The maximum atomic spin moment and maximum zone-centre phonon frequency without LO shift below are computed values. We got them with PBEsol in Quantum ESPRESSO 7.5, for 6 crystals of space group P4/mmm that contain nickel. The mean atomic mass is just the formula, worked out. No calculation needed.

```
crystal  max. spin moment of an atom (μB)  mean atomic mass (u)  max. phonon at Γ, no LO shift (cm⁻¹)
ZnNiPt2                              0.25                   129                                   240
NiCu                                 0.67                    61                                   293
CoNi                                 1.76                    59                                   281
FeNi                                 2.59                    57                                   304
Mn2CoNi                              3.09                    57                                   300
FeNiO2                               3.54                    37                                   426
```

The maximum zone-centre phonon frequency without LO shift and the mean atomic mass mostly pull in opposite directions. The crystals with the higher maximum zone-centre phonon frequency without LO shift tend to have the lower mean atomic mass. The trend isn't perfect. Compare NiCu with CoNi. Maximum zone-centre phonon frequency without LO shift: 293 cm⁻¹ and 281 cm⁻¹. Mean atomic mass: 61 u and 59 u. So NiCu has the higher maximum zone-centre phonon frequency without LO shift, but its mean atomic mass is higher. The maximum zone-centre phonon frequency without LO shift runs from 240 cm⁻¹ for ZnNiPt2 up to 426 cm⁻¹ for FeNiO2.